### Results for crystals of space group Im-3m that contain germanium: density and lattice parameter a

We calculate the density and lattice parameter a of 16 crystals of space group Im-3m that contain germanium with PET-OMat-S, using UPET, and collect the results in the table below.

```
crystal    density (g/cm³)  a (Å)
Hf4Pt7Ge6           14.411  8.338
Hf4Co7Ge6           10.763  7.841
Ti4Ni7Ge6            7.506  7.715
Co4Si3Ge             7.256  5.643
AlNi4Ge3             7.867  5.872
Al3Ni4Ge             6.658  5.786
MnNi4Ge3             8.397  5.855
Zr4Co7Ge6            8.213  7.887
TiNi4Ge3             8.025  5.917
Co4SiGe3             8.266  5.784
Ti4Ir7Ge6           12.453  8.073
Ti4Co7Ge6            7.688  7.658
Zr4Ni7Ge6            8.048  7.937
Zr4Pt7Ge6           12.255  8.373
Ti4Pd7Ge6            8.378  8.163
Hf4Ni7Ge6           10.526  7.896
```

The density is highest for Hf4Pt7Ge6, at 14.411 g/cm³, and lowest for Al3Ni4Ge, at 6.658 g/cm³. In most cases a larger lattice parameter a comes with a higher density.

A case that does not fit is the comparison of Ti4Ni7Ge6 (lattice parameter a 7.715 Å, density 7.506 g/cm³) with Co4SiGe3 (lattice parameter a 5.784 Å, density 8.266 g/cm³), where the larger lattice parameter a is accompanied by a lower density. Zr4Ni7Ge6 and MnNi4Ge3 contradict the tendency too. The lattice parameter a is 7.937 Å for Zr4Ni7Ge6 and 5.855 Å for MnNi4Ge3, so Zr4Ni7Ge6 has the larger lattice parameter a, yet the density of Zr4Ni7Ge6, at 8.048 g/cm³, is lower than the value of 8.397 g/cm³ for MnNi4Ge3.